Below are the density, Fermi velocity, mean nearest-neighbour distance and band gap of 11 crystals that contain zinc. None of these numbers comes from experiment. They were all calculated in SIESTA at the vdW-DF-cx level.

| crystal | structure | density (g/cm³) | mean Fermi velocity (×10⁵ m/s) | mean nearest-neighbour distance (Å) | band gap (eV) |
|---|---|---|---|---|---|
| ZnCoO2 | P-6m2 | 5.848 | 1.362 | 1.96 | 0.00 |
| ZnCuO2 | P3m1 | 5.707 | 2.127 | 1.95 | 0.00 |
| ZnSnN2 | P-6m2 | 5.870 | 2.657 | 2.01 | 0.00 |
| Ta3Zn | Pmm2 | 14.834 | 3.008 | 2.77 | 0.00 |
| ZnGeN2 | P-6m2 | 5.308 | 3.149 | 1.89 | 0.00 |
| ZnNi | R-3m | 8.717 | 4.218 | 2.51 | 0.00 |
| ZnSiN2 | P-6m2 | 4.366 | 5.068 | 1.82 | 0.00 |
| Zn2NiCu | Pmmm | 8.770 | 6.844 | 2.51 | 0.00 |
| Zn2Au | I4/mmm | 12.199 | 12.053 | 2.67 | 0.00 |
| Zn2AgAu | Heusler | 11.783 | 14.717 | 2.71 | 0.00 |
| ZnAu | CsCl type | 14.396 | 15.094 | 2.70 | 0.00 |

- Now compare density and mean nearest-neighbour distance. Crystals with a higher density mostly have a larger mean nearest-neighbour distance as well. This is a tendency, not a strict rule.
- Here is a case that breaks the rule. Zn2Au has a density of 12.199 g/cm³, Zn2AgAu one of 11.783 g/cm³. So the density is higher for Zn2Au. Its mean nearest-neighbour distance is 2.67 Å, though, and that is smaller than 2.71 Å for Zn2AgAu.
- Which crystal has the largest mean nearest-neighbour distance? It is Ta3Zn, at 2.77 Å. The smallest belongs to ZnSiN2, at 1.82 Å.